**Table of density and volume per atom for crystals that contain phosphorus**

I have now computed density and volume per atom for 12 crystals that contain phosphorus with LDA, running SIESTA, and the results are collected in the following table. The mean atomic mass in the table is not a calculated result. It follows directly from the formula of each crystal.

\begin{tabular}{lrrr}
\hline
crystal & mean atomic mass (u) & density (g/cm³) & volume per atom (Å³) \\
\hline
TaNb3P4 (C2) & 72.9 & 7.91 & 15.31 \\
NiPb3P4 (I-42m) & 100.5 & 6.80 & 24.55 \\
BaAgP (P6\_3/mmc) & 92.1 & 6.26 & 24.44 \\
BSb2AsP2 (Cm) & 65.2 & 4.99 & 21.69 \\
LiYZn6P5 (I4mm) & 49.5 & 4.90 & 16.75 \\
Ga3In2P5 (R3m) & 59.4 & 4.49 & 21.95 \\
Ga2InP3 (P3m1) & 57.9 & 4.46 & 21.53 \\
Li2AgPSe4 (I-42m) & 58.6 & 4.41 & 22.06 \\
AlGaAsP (Pmm2) & 50.7 & 3.95 & 21.28 \\
AlGaInP3 (Imm2) & 50.7 & 3.89 & 21.65 \\
Al5SbAs2P2 (R3m) & 46.8 & 3.41 & 22.82 \\
GaAlP2 (R3m) & 39.7 & 3.28 & 20.11 \\
\hline
\end{tabular}

Among these results, GaAlP2 has the lowest density (3.28 g/cm³) and TaNb3P4 the highest density (7.91 g/cm³). As far as I can see, the density tends to follow the mean atomic mass: where the mean atomic mass is higher, the density is usually higher too.

The trend fails for Li2AgPSe4 and LiYZn6P5. Li2AgPSe4 leads in mean atomic mass, 58.6 u to 49.5 u, and yet its density of 4.41 g/cm³ is lower than the 4.90 g/cm³ of LiYZn6P5. Density is the mean atomic mass divided by the volume per atom. The atoms of Li2AgPSe4 are heavier than those of LiYZn6P5, but its volume per atom is 22.06 Å³ against 16.75 Å³, and this is why Li2AgPSe4 ends up the less dense of the two. The 4 crystals that contain aluminium have a mean density of 3.63 g/cm³, while the others average 5.53 g/cm³.